### Crystals that contain arsenic: density and mean nearest-neighbour distance

Table below has 8 crystals that contain arsenic. Columns: density and mean nearest-neighbour distance. All values calculated with PBE in VASP.

```
crystal	structure	density (g/cm³)	mean nearest-neighbour distance (Å)
AlGa3Sb2As2	Pmm2	4.86	2.56
NaAgAuAs	C2/m	7.96	2.67
Al2In3As5	Cm	4.76	2.56
AlGa6Sb2As5	Cm	4.95	2.52
Ga4AsP3	P3m1	4.30	2.40
Al2AsN	R3m	3.64	2.07
Sc2Ga2SbAsP2	Pmm2	3.84	2.51
Ga3AlAs4	R3m	4.70	2.49
```

The density of NaAgAuAs is the highest here, 7.96 g/cm³. That of Al2AsN is the lowest, 3.64 g/cm³. Crystals with a larger mean nearest-neighbour distance mostly have a higher density too. Not without exceptions. One case that does not fit: Al2In3As5 against AlGa6Sb2As5. The mean nearest-neighbour distance of Al2In3As5 is larger (2.56 Å against 2.52 Å). Its density is lower (4.76 g/cm³ against 4.95 g/cm³).